This table covers 15 crystals that contain niobium. For each of them it gives the Young's modulus, elastic constant C44 and density. The values come from SevenNet-l3i5 calculations run in SevenNet.

\begin{tabular}{lrrrr}
\hline
crystal & structure & Young's modulus (GPa) & C44 (GPa) & density (g/cm³) \\
\hline
NbSF2 & P4/mmm & 103.1 & 21.0 & 3.318 \\
Ti3Nb3Al2C4 & P3m1 & 224.0 & 78.8 & 5.484 \\
NaNb4O5F & P4/mmm & 150.7 & 24.1 & 5.540 \\
Na2TaNbO6 & R-3 & 143.3 & 31.5 & 5.609 \\
TiNbC & P3m1 & 177.0 & 50.6 & 6.125 \\
Ti2NbCN2 & I4mm & 377.3 & 128.4 & 6.157 \\
Nb2GeC & P3m1 & 69.4 & 12.6 & 6.554 \\
Ba2NbRuO6 & Fm-3m & 187.4 & 64.5 & 6.746 \\
Rb3Ta2NbO9 & P-3m1 & 279.7 & 131.7 & 6.967 \\
NbGe2 & I4/mmm & 202.0 & 75.9 & 7.897 \\
Ti3NbCo8 & R3m & 169.6 & 56.2 & 7.920 \\
HfNbSiC & R3m & 210.4 & 95.3 & 8.694 \\
TaNbN2 & P321 & 315.8 & 153.0 & 10.700 \\
Nb3AlPtW3 & R3 & 181.9 & 85.1 & 13.071 \\
TaNbW5Mo & R3m & 194.7 & 69.0 & 16.193 \\
\hline
\end{tabular}

No crystal in the table exceeds the elastic constant C44 of TaNbN2, which is 153.0 GPa. None falls below that of Nb2GeC, which is 12.6 GPa. Crystals with a higher elastic constant C44 mostly have a higher Young's modulus as well. An exception appears with Nb3AlPtW3 and NbGe2. With 85.1 GPa, Nb3AlPtW3 has the higher elastic constant C44, while NbGe2 has 75.9 GPa. The Young's modulus of Nb3AlPtW3, 181.9 GPa, is lower than the 202.0 GPa of NbGe2.